**Table of minimum direct gap and effective hole mass for crystals that contain calcium**

In this round I calculated minimum direct gap and effective hole mass for 21 crystals that contain calcium using VASP with r2SCAN, and I list the values here. For the structures I used geometries previously relaxed with PBEsol.

```
crystal            structure  minimum direct gap (eV)  hole mass (mₑ)
Ca2SeSO2                 R3m                      0.3             0.8
CaH2CS3Cl               C2/m                      0.6             1.1
CaSc2Ge2                P4mm                      0.8             0.5
CaInAs                  P3m1                      0.9             0.2
CaZn2As2               P-3m1                      0.9             0.2
CaMg2BiAs               P3m1                      1.1             0.2
CaMg2BiP                P3m1                      1.2             0.2
CaZn5O6                   R3                      1.7             0.8
CaPbO2                  Pmma                      1.7             0.4
Ca2YInSe5             Cmc2_1                      1.9             0.8
CaTiO3      cubic perovskite                      2.8             1.1
BaCaTi2O6               Amm2                      2.9             1.2
Ca3ZrTi2O9             P-3m1                      2.9             1.3
CaTe               rock salt                      3.0             0.3
SrCaTiSnO6              Pmmm                      3.5             1.1
SrCaSb4O12             P-31m                      3.7             3.4
Ca2TiSnO6               Pmm2                      3.7             1.6
CaZrHfPbO6               I-4                      3.9             1.2
Ca2TiSnO6               Amm2                      4.0             1.5
CaPbF4                  R-3m                      5.4             4.3
CaCO3                   R-3c                      5.8             2.6
```

The 3 crystals that contain arsenic have a mean effective hole mass of 0.2 mₑ, while the others average 1.3 mₑ. I see a general tendency for a larger effective hole mass to go with a larger minimum direct gap. The trend fails for CaH2CS3Cl and CaTe. CaH2CS3Cl leads in effective hole mass, 1.1 mₑ to 0.3 mₑ, and yet its minimum direct gap of 0.6 eV is smaller than the 3.0 eV of CaTe.